Single layers: minimum direct gap and electron affinity

This table holds 11 single layers. The minimum direct gap and electron affinity shown for each were calculated with LDA in Quantum ESPRESSO. All calculations start from structures relaxed with another method, r2SCAN.

```
crystal   minimum direct gap (eV)  electron affinity (eV)
W2MoS6                       1.64                     4.4
ZrSn3S8                      1.06                     6.2
Pt2SnS6                      1.74                     4.9
Al2TeSe                      1.77                     4.0
ZrNCl                        2.06                     5.0
Hf2Se3S                      0.70                     5.2
ZrTe2I2                      1.01                     4.6
HfTe2I2                      1.10                     4.4
Pt2SnTe6                     0.63                     4.6
Sb2AsPS8                     1.12                     4.9
YTe2I2                       1.16                     4.7
```

Of all entries, ZrSn3S8 has the largest electron affinity, at 6.2 eV, and Al2TeSe the smallest, at 4.0 eV. The electron affinity and minimum direct gap columns show no clear relation to each other.